This table collects calculated values of volume per atom and minimum direct gap for 10 crystals that contain oxygen. The calculations used PBE+SOC as implemented in SIESTA. The mean atomic mass in the table comes from the chemical formula, not from the calculations.

| crystal | structure | volume per atom (Å³) | mean atomic mass (u) | minimum direct gap (eV) |
|---|---|---|---|---|
| BaTiO3 | R3m | 13.36 | 46.64 | 2.89 |
| BaTiO3 | cubic perovskite | 13.05 | 46.64 | 1.82 |
| BaO | NiAs type | 20.92 | 76.66 | 2.48 |
| BaTiO3 | Amm2 | 13.35 | 46.64 | 2.73 |
| SrTiO3 | R3m | 12.28 | 36.70 | 2.54 |
| SrTiO3 | cubic perovskite | 12.22 | 36.70 | 2.16 |
| BaTiO3 | P4mm | 13.29 | 46.64 | 2.25 |
| SrTiO3 | P4mm | 12.29 | 36.70 | 2.34 |
| Li2O | Pn-3m | 12.52 | 9.96 | 3.05 |
| SrTiO3 | Amm2 | 12.28 | 36.70 | 2.46 |

Where the volume per atom is larger, the mean atomic mass is usually higher too. One exception is Li2O. Its volume per atom of 12.52 Å³ exceeds the 12.28 Å³ of SrTiO3 (R3m), but its mean atomic mass (9.96 u) is lower than that of SrTiO3 (R3m) (36.70 u).